## Calculated band gap and shear modulus of crystals of space group R-3m

The table collects the calculated band gap and shear modulus of 15 crystals of space group R-3m, obtained with WC as implemented in SIESTA.

```
crystal   band gap (eV)  shear modulus (GPa)
Ta2Al3Co          0.000               119.12
MgZrN2            1.019               133.11
Al2NiAg           0.000                48.39
BaPbF6            2.419                21.17
MgSnN2            1.619               122.01
Hg2SeS            0.000                26.50
Na4HgSb2          0.706                 8.80
NiO               0.815                75.04
MgZnO2            2.648                94.68
LiYS2             1.716                34.96
InAgSe2           0.000                24.97
RbYS2             2.121                29.17
ZnSnS2            0.000                29.09
Pb2SO             0.000                34.45
Tl2BrCl           2.031                 8.13
```

Within this set, the shear modulus cannot be inferred from the band gap, as no clear trend connects the two. The highest shear modulus in the table is found for MgZrN2 (133.11 GPa), and the lowest shear modulus for Tl2BrCl (8.13 GPa).